Calculations with optB88-vdW in VASP 6.6.1 provide the formation energy, effective electron mass and mean nearest-neighbour distance of 8 crystals that contain oxygen, which are given in the table below. Unlike the other columns, the mean atomic mass is not calculated but taken from the formula.

```
crystal,mean atomic mass (u),formation energy (eV/atom),electron mass (mₑ),mean nearest-neighbour distance (Å)
SiGe2SnO8 (Immm),35,-2.05,0.248,1.8629
MgSb2O6 (C2/m),40,-1.81,0.270,1.9568
Ba3Sn2O7 (I4/mmm),63,-2.61,0.356,2.2480
YAlO3 (cubic perovskite),33,-3.60,0.472,2.0026
MgP2O6 (C2/m),20,-2.37,0.478,1.5881
KLiNb2O6 (R3),33,-2.71,1.408,2.0077
NaLiNb2O6 (R3),31,-2.73,1.579,1.9767
LuTa2InO8 (P2),65,-3.09,1.914,1.9799
```

On the whole, the crystals with the larger effective electron mass are those with the lower formation energy. Compare KLiNb2O6 with YAlO3. The effective electron mass is larger for KLiNb2O6 (1.408 mₑ, against 0.472 mₑ), while the formation energy of KLiNb2O6 is higher (-2.71 eV/atom, against -3.60 eV/atom). With effective electron mass values of 0.472 mₑ and 0.478 mₑ, YAlO3 and MgP2O6 are close in this respect. Their formation energies, -3.60 eV/atom and -2.37 eV/atom, are not. The effective electron mass ranges from 0.248 mₑ for SiGe2SnO8 to 1.914 mₑ for LuTa2InO8.